For 8 crystals that contain cobalt I have put together the mean nearest-neighbour distance, minimum direct gap and density below. None of these numbers are measured. They come from LDA calculations run in ABINIT 10.8.3. The mean atomic mass column did not need any calculation, since it comes straight from the chemical formula.

| crystal | mean nearest-neighbour distance (Å) | minimum direct gap (eV) | density (g/cm³) | mean atomic mass (u) |
|---|---|---|---|---|
| CoAgO2 (P6_3/mmc) | 1.9262 | 0.325 | 7.991 | 49.70 |
| NaCoO2 (R-3m) | 1.9939 | 0.826 | 5.334 | 28.48 |
| VCoSi (half-Heusler) | 2.3017 | 0.942 | 6.101 | 45.99 |
| ZrCoBi (half-Heusler) | 2.6376 | 1.751 | 10.554 | 119.71 |
| ZrCoSb (half-Heusler) | 2.5874 | 1.782 | 8.465 | 90.64 |
| TiCoSb (half-Heusler) | 2.4972 | 1.845 | 7.915 | 76.19 |
| ZrCoAs (half-Heusler) | 2.4776 | 1.973 | 7.981 | 75.03 |
| ZrCoP (half-Heusler) | 2.4241 | 2.016 | 6.858 | 60.38 |

The mean nearest-neighbour distance is largest for ZrCoBi (2.6376 Å) and smallest for CoAgO2 (1.9262 Å). On the whole, the mean atomic mass goes up with the mean nearest-neighbour distance: where the mean nearest-neighbour distance is larger, the mean atomic mass is mostly higher too.

The tendency does not hold for NaCoO2 and CoAgO2. Although NaCoO2 has a larger mean nearest-neighbour distance (1.9939 Å against 1.9262 Å), its mean atomic mass (28.48 u) is lower than that of CoAgO2 (49.70 u). Look at ZrCoP 2.4241 Å, ZrCoAs 2.4776 Å, ZrCoSb 2.5874 Å, ZrCoBi 2.6376 Å, where just one element goes down the periodic table within its group. The mean nearest-neighbour distance increases throughout.